This table gathers calculated values of mean nearest-neighbour distance and surface energy for 13 films with (100) faces that contain oxygen. The calculations used PET-MAD-S 1.6+D3(BJ) and were run in UPET.

```
crystal,crystal structure,film,mean nearest-neighbour distance (Å),surface energy (J/m²)
TiO2(100),Pbcn,4.6 Å,1.78,1.6
HfWO4(100),P2_1,9.9 Å,1.99,1.6
GeSnO4(100),Cmmm,9.7 Å,1.90,1.6
CaLi2SiO4(100),I-42m,10.1 Å,1.78,1.4
HfO2(100),P4_2/nmc,3.6 Å,1.99,1.3
HfGeO4(100),I-4m2,7.7 Å,1.87,1.2
Mg2CdO3(100),C2/m,6.6 Å,2.11,0.9
Al2O3(100),C2/m,5.8 Å,1.78,0.9
MgZn3Hg2O6(100),C2,10.1 Å,1.95,0.9
NbVO5(100),Pmn2_1,5.6 Å,1.72,0.7
GeO2(100),P4_12_12,9.9 Å,1.74,0.6
NbVBi2O8(100),I-4m2,3.7 Å,1.85,0.6
AlBiO3(100),C2/m,11.8 Å,1.94,0.4
```

On average, the surface energy is 1.4 J/m² for the 3 crystals that contain hafnium and 1.0 J/m² for the others. In this table, the surface energy and the mean nearest-neighbour distance show no clear relation.